For 12 point defects in crystals that contain oxygen, the table shows the maximum gap near the Fermi level and maximum shift of a host atom. These were obtained from PBEsol calculations in VASP.

\begin{tabular}{lrrrr}
\hline
crystal & crystal structure & defect & max. gap near the Fermi level (eV) & max. shift of a host atom (Å) \\
\hline
Zr2HfSiO8 & I-4 & O interstitial, cell of 25 atoms & 4.02 & 0.43 \\
MgZnCdO3 & Cmc2\_1 & Zn-on-Cd antisite, cell of 24 atoms & 0.97 & 0.23 \\
LuAl3O6 & R3 & Al vacancy (site 2 of 3), cell of 39 atoms & 5.04 & 0.46 \\
Sn2SO3 & R-3m & S-on-Sn antisite (6-fold site), cell of 24 atoms & 1.67 & 0.50 \\
TiO2 & I4\_1/amd & O vacancy, +2.4\% biaxial strain in the (001) plane, cell of 23 atoms & 2.70 & 0.18 \\
MgAlInO4 & R3m & Al interstitial, cell of 29 atoms & 2.01 & 0.88 \\
CsInO2 & P6\_3/mmc & O vacancy, cell of 31 atoms & 1.14 & 0.05 \\
ZrTiPb2O6 & Pmm2 & O vacancy (next to 2 Ti), cell of 29 atoms & 1.33 & 0.23 \\
HfTiO4 & C2/m & Hf-on-Ti antisite, cell of 36 atoms & 2.87 & 0.10 \\
LaYNb2O8 & C2 & O vacancy (site 1 of 4), cell of 23 atoms & 2.55 & 0.13 \\
HfSi3O8 & C2 & Si interstitial, cell of 25 atoms & 2.21 & 1.08 \\
HfO2 & P4\_2/nmc & Hf interstitial, cell of 25 atoms & 2.17 & 0.20 \\
\hline
\end{tabular}

In this table, the maximum shift of a host atom and the maximum gap near the Fermi level show no clear relation. The maximum gap near the Fermi level ranges from 0.97 eV for the Zn-on-Cd antisite in MgZnCdO3 to 5.04 eV for the Al vacancy in LuAl3O6.